### Table of maximum atomic spin moment and gap between filled and empty levels for point defects in crystals that contain sulfur

The following table holds results for 7 point defects in crystals that contain sulfur, namely their maximum atomic spin moment and gap between filled and empty levels. These were computed with PBE+D3 in SIESTA 5.4.2. The calculations start from structures that were relaxed earlier with PBE.

```
crystal    crystal structure                                                            defect  max. spin moment of an atom (μB)  gap between filled and empty levels (eV)
ZnIn2S4                    –                               Zn vacancy, sheet, cell of 27 atoms                               0.6                                      0.00
SiGeS4                   I-4                                         B-doped, cell of 30 atoms                               0.2                                      0.00
Cs2Na2TeS               P4mm                                        Sb-doped, cell of 24 atoms                               0.7                                      0.02
Ga2SeS                     –  Ga vacancy (next to 1 Ga, 2 S and 1 Se), sheet, cell of 35 atoms                               0.2                                      0.10
Ga2CdS4                  I-4                        Ga vacancy (site 2 of 2), cell of 34 atoms                               0.6                                      0.11
GaS                        –                         S-on-Ga antisite, sheet, cell of 36 atoms                               0.5                                      0.14
ZnGa2S4                  I-4                                        Pb-doped, cell of 35 atoms                               0.2                                      0.22
```

There is no clear connection here between the gap between filled and empty levels and the maximum atomic spin moment. If only the 4 crystals that contain gallium are considered, the mean gap between filled and empty levels is 0.14 eV. The remaining crystals give a mean of 0.01 eV.